Here are 7 crystals of space group I4/m that contain oxygen. We calculated their volume per atom and band gap with r2SCAN, using the unnamed code. The mean atomic mass is just the formula, worked out. No calculation needed.

```
crystal    volume per atom (Å³)  band gap (eV)  mean atomic mass (u)
HfTiPb2O6                 13.02            2.6                  73.7
Ca2TiPtO6                 11.41            1.3                  41.9
CaWPb2O6                  14.07            2.4                  73.4
Sr2ZnWO6                  12.48            3.4                  52.0
Sr2ZrTiO6                 12.90            3.1                  41.0
Ba2TaBiO6                 15.76            3.1                  76.1
ZrTiPb2O6                 13.14            2.5                  64.9
```

- The volume per atom runs from 11.41 Å³ for Ca2TiPtO6 up to 15.76 Å³ for Ba2TaBiO6.
- Put the mean atomic mass next to the volume per atom. Mostly, when one goes up, so does the other.
- But look at HfTiPb2O6 and CaWPb2O6. HfTiPb2O6 has the higher mean atomic mass, 73.7 u against 73.4 u. Yet its volume per atom is smaller: 13.02 Å³ against 14.07 Å³.
- There are 4 crystals here that contain titanium. On average their volume per atom is 12.62 Å³, against 14.10 Å³ for the remaining ones.